Below are 11 films that contain palladium with their surface energy and mean nearest-neighbour distance. All values were calculated with MACE-MPA-0 in MACE.

<table>
<tr><th>crystal</th><th>crystal structure</th><th>film</th><th>surface energy (J/m²)</th><th>mean nearest-neighbour distance (Å)</th></tr>
<tr><td>PdPb2(101)</td><td>I4/mcm</td><td>9.1 Å</td><td>0.497</td><td>2.88</td></tr>
<tr><td>ScInPdPt(110)</td><td>F-43m</td><td>4.6 Å</td><td>0.994</td><td>2.70</td></tr>
<tr><td>PdPtBiSb(11-20)</td><td>P3m1</td><td>6.3 Å</td><td>0.663</td><td>2.70</td></tr>
<tr><td>LiPd2Sb(110)</td><td>Heusler</td><td>9.0 Å</td><td>0.665</td><td>2.67</td></tr>
<tr><td>GaPd2Sb(100)</td><td>Pmn2_1</td><td>7.5 Å</td><td>0.869</td><td>2.57</td></tr>
<tr><td>PdGe(100)</td><td>Pnma</td><td>11.7 Å</td><td>1.269</td><td>2.53</td></tr>
<tr><td>V4Pd5(001)</td><td>I4/mmm</td><td>3.7 Å</td><td>1.699</td><td>2.51</td></tr>
<tr><td>Pd2SiGe(001)</td><td>P2_1/m</td><td>18.9 Å</td><td>1.048</td><td>2.48</td></tr>
<tr><td>PdIrGe(100)</td><td>P4/nmm</td><td>7.7 Å</td><td>1.504</td><td>2.44</td></tr>
<tr><td>PdPtSiGe(100)</td><td>Pmn2_1</td><td>5.4 Å</td><td>1.192</td><td>2.44</td></tr>
<tr><td>NiPdSi2(010)</td><td>Pmc2_1</td><td>5.9 Å</td><td>1.698</td><td>2.35</td></tr>
</table>

Of all the crystals here, PdPb2(101) has the largest mean nearest-neighbour distance (2.88 Å) and NiPdSi2(010) the smallest (2.35 Å). If you compare two crystals, the one with the higher surface energy usually has the smaller mean nearest-neighbour distance. There are exceptions, such as V4Pd5(001) compared with PdPtSiGe(100). The surface energy is higher for V4Pd5(001), at 1.699 J/m² rather than 1.192 J/m², and yet the mean nearest-neighbour distance is larger, at 2.51 Å rather than 2.44 Å.